The table below collects the densities of states near the Fermi level for 12 crystals that contain lutetium, computed with SCAN in VASP. For the structures, we used ones already relaxed with r2SCAN, a separate method from the one used here. Keep in mind that the mean atomic mass is not an output of the calculations, because the formula fixes it.

| crystal | structure | DOS within 0.2 eV of the Fermi level (states/eV per atom) | mean atomic mass (u) |
|---|---|---|---|
| LuPt2Si2 | I4/mmm | 0.547 | 124 |
| LuPtSn | P-62m | 0.283 | 163 |
| LuAgSi | P-62m | 0.137 | 104 |
| LuMn2Si2 | I4/mmm | 0.536 | 68 |
| LuOs2Si2 | I4/mmm | 0.598 | 122 |
| LuGa2Ni2 | I4/mmm | 0.740 | 86 |
| LuCuSn | P6_3mc | 0.137 | 119 |
| LuNi5 | P6/mmm | 0.733 | 78 |
| LuNi2Si2 | I4/mmm | 0.591 | 70 |
| LuNi2Ge2 | I4/mmm | 0.611 | 88 |
| LuPd2Si2 | I4/mmm | 0.484 | 89 |
| LuPt5 | P6/mmm | 0.682 | 192 |

Knowing the mean atomic mass of one of these crystals wouldn't let us guess its density of states near the Fermi level with any confidence. If we take just the 4 crystals that contain nickel, their density of states near the Fermi level averages 0.669 states/eV per atom, against 0.425 states/eV per atom for the other crystals.